We ran PBE calculations in GPAW on 10 films with (10-10) faces and collected their minimum direct gap and electron affinity in the table below.

```
crystal	crystal structure	film	minimum direct gap (eV)	electron affinity (eV)
CdSe(10-10)	wurtzite	11.4 Å	1.13	4.58
MgZn5O6(10-10)	P31m	4.9 Å	1.89	4.27
ZnTe(10-10)	wurtzite	11.3 Å	1.57	3.65
AlN(10-10)	wurtzite	13.6 Å	2.79	2.95
CsTlI2(10-10)	P-3m1	13.5 Å	2.96	2.64
SiC(10-10)	wurtzite	10.7 Å, H-capped	3.00	2.19
HfSiC2(10-10)	P6_3mc	8.8 Å	0.78	3.99
Mg2Zn3SnSe3S3(10-10)	P31m	18.1 Å	1.33	3.50
Mg3Te2S(10-10)	–	12 Å, S at the surface	2.37	3.36
AlP(10-10)	wurtzite	13.4 Å	1.94	3.93
```

- Of all the entries, SiC(10-10) has the largest minimum direct gap, at 3.00 eV, and HfSiC2(10-10) has the smallest, at 0.78 eV.
- Crystals with a larger minimum direct gap tend to have a smaller electron affinity, though this is a tendency and not a strict rule.
- Take MgZn5O6(10-10) (minimum direct gap 1.89 eV, electron affinity 4.27 eV) and Mg2Zn3SnSe3S3(10-10) (minimum direct gap 1.33 eV, electron affinity 3.50 eV). The first has the larger minimum direct gap, but its electron affinity is larger, which goes against the trend.